Below are the density, mean nearest-neighbour distance and formation energy of 10 crystals that contain gallium. Each value was computed with PBEsol in Quantum ESPRESSO.

| crystal | density (g/cm³) | mean nearest-neighbour distance (Å) | formation energy (eV/atom) |
|---|---|---|---|
| Ga5Cd (P-6m2) | 6.91 | 2.92 | 0.037 |
| Ga4InSb5 (R3m) | 5.61 | 2.66 | −0.099 |
| AlGaSbP (P222_1) | 4.27 | 2.46 | −0.237 |
| Ga2GeS4 (I-4m2) | 4.42 | 2.40 | −0.395 |
| AlGa6As4N3 (R3m) | 5.32 | 2.16 | −0.128 |
| GaN (rock salt) | 7.40 | 2.11 | −0.180 |
| Ga3PN2 (R3) | 5.31 | 2.02 | −0.328 |
| YGa3N4 (P-43m) | 5.71 | 2.01 | −0.703 |
| YGa3In2N6 (P31m) | 6.16 | 2.00 | −0.482 |
| Al2GaInN4 (I-42m) | 5.18 | 1.94 | −0.867 |

The formation energy is highest for Ga5Cd (0.037 eV/atom) and lowest for Al2GaInN4 (−0.867 eV/atom). Crystals with a larger mean nearest-neighbour distance tend to have a higher formation energy. Compare AlGaSbP (mean nearest-neighbour distance 2.46 Å, formation energy −0.237 eV/atom) with AlGa6As4N3 (mean nearest-neighbour distance 2.16 Å, formation energy −0.128 eV/atom). The mean nearest-neighbour distance is larger for AlGaSbP, but the formation energy is lower, contrary to the tendency. A further case is given by Ga2GeS4, whose mean nearest-neighbour distance is 2.40 Å and thus larger than that of GaN (2.11 Å). Its formation energy, however, is lower: −0.395 eV/atom for Ga2GeS4 against −0.180 eV/atom for GaN.